We calculated the minimum optical phonon frequency and bulk modulus of 8 crystals that contain phosphorus. The method was MACE-MPA-0, and the program was MACE 0.3.16. The results are in the table.

```
crystal	structure	min. optical phonon at Γ (cm⁻¹)	bulk modulus (GPa)
TiFeP	half-Heusler	177	194
MoP2	C2/m	143	167
AsPO5	Cc	64	31
Ga6AsP5	Cm	62	75
ScRh6AsP3	P-6	54	181
Ga3BiSbP	Cm	51	51
AlAuPt10P2	Pmmm	51	217
Sc2PCl3	P4/mmm	-60	55
```

No clear pattern connected minimum optical phonon frequency with bulk modulus among these crystals. AlAuPt10P2 had the highest bulk modulus in the table, 217 GPa. AsPO5 had the lowest, 31 GPa. The table listed imaginary frequencies as negative numbers. So each negative entry pointed to an instability. The structure was not stable in this form. A calculation of this kind says nothing on whether a crystal can be made. Some of these are known only on paper.